SIESTA was used with PBEsol+D3 to calculate lattice parameter a and effective hole mass. The calculations cover 6 crystals of space group I4/mcm. The table below gives the results.

| crystal | a (Å) | hole mass (mₑ) |
|---|---|---|
| K3CdH5 | 7.43 | 1.84 |
| CsPb2Cl5 | 8.05 | 1.65 |
| CsPb2Br5 | 8.41 | 1.25 |
| CsPb2I5 | 8.94 | 0.86 |
| K3ZnH5 | 7.30 | 1.42 |
| RbPb2I5 | 8.90 | 0.83 |

Sorting by lattice parameter a gives a rough picture of the effective hole mass. Crystals with a larger lattice parameter a mostly have a smaller effective hole mass. The tendency does not hold for every pair. For K3CdH5, the lattice parameter a is larger than for K3ZnH5 (7.43 Å and 7.30 Å), but the effective hole mass is larger (1.84 mₑ and 1.42 mₑ). Going down the group in the series CsPb2Cl5 8.05 Å, CsPb2Br5 8.41 Å, CsPb2I5 8.94 Å, the lattice parameter a increases at every step. Averaged over the 3 crystals that contain caesium, the lattice parameter a is 8.47 Å. Averaged over the others, it is 7.88 Å.